### Crystals of space group P3m1 that contain nitrogen and their formation energy and lattice parameter a

This table covers formation energy and lattice parameter a for 6 crystals of space group P3m1 that contain nitrogen. The numbers come from calculations. They were run in Quantum ESPRESSO 7.5 with rVV10. The mean atomic mass comes straight from the chemical formula. It is not part of the calculations.

| crystal | formation energy (eV/atom) | a (Å) | mean atomic mass (u) |
|---|---|---|---|
| NbAlN2 | −0.9802 | 3.1802 | 37.0 |
| NbVN2 | −0.8705 | 3.1269 | 43.0 |
| TiWN | −0.7601 | 3.0152 | 81.9 |
| NbGaN2 | −0.4893 | 3.2322 | 47.7 |
| WMoN2 | −0.1722 | 2.9561 | 77.0 |
| W2MoN3 | −0.1567 | 2.9461 | 84.3 |

Compare the lattice parameter a with the mean atomic mass. Crystals with a larger lattice parameter a mostly have a lower mean atomic mass. This is a tendency, not a rule. TiWN and WMoN2 break this trend. TiWN has the larger lattice parameter a of the two, 3.0152 Å against 2.9561 Å. Yet its mean atomic mass is higher: 81.9 u against 77.0 u.